Below are density, elastic constant C44, elastic constant C12 and lattice parameter a of 6 crystals with the bcc structure, all computed with MS2 using VASP 6.6.1.

```
crystal  density (g/cm³)  C44 (GPa)  C12 (GPa)  a (Å)
W                  19.40      155.6     214.77   3.16
Au                 19.28       72.7     178.75   3.24
V                   6.44       17.6     176.13   2.97
Mo                 10.23      115.5     168.20   3.15
Nb                  8.54       11.8     147.84   3.31
Na                  0.99       18.5      14.40   4.25
```

With 155.6 GPa, W tops the table in elastic constant C44. At the bottom is Nb, with 11.8 GPa. Where the elastic constant C44 is higher, the density is usually higher too. One case against the tendency is Na versus Nb: elastic constant C44 18.5 GPa against 11.8 GPa, but density 0.99 g/cm³ against 8.54 g/cm³, so the density of Na is lower.